This file holds effective electron mass and band gap for 6 crystals that contain copper. The values come from TASK calculations run in GPAW 26.7.0. Structure relaxation was done with PBEsol prior to the calculations listed here. Unlike the other values, the mean atomic mass does not come from the calculations. It is fixed by the formula.

```
crystal      structure  electron mass (mₑ)  band gap (eV)  mean atomic mass (u)
In3CuP2Te2       P-4m2                0.09           0.77                  90.6
Zn2GaCuS4        I-42m                0.25           2.55                  49.0
Cu2HgSiTe3S         Cm                0.18           0.48                  96.3
AlGaCu2O4         Pnnm                0.61           2.26                  36.0
Be2GaCuS4        I-42m                0.48           2.75                  34.9
CuScO2            R-3m                0.69           2.92                  35.1
```

CuScO2 has the largest effective electron mass in the table, 0.69 mₑ. In3CuP2Te2 has the smallest effective electron mass, 0.09 mₑ. In most cases, the band gap is larger where the effective electron mass is larger. This is a tendency, not a rule. One exception is Cu2HgSiTe3S. It has a larger effective electron mass than In3CuP2Te2 (0.18 mₑ against 0.09 mₑ), but its band gap is smaller (0.48 eV against 0.77 eV). Whether a crystal can be made is not shown by these calculations. Some entries are known only in theory.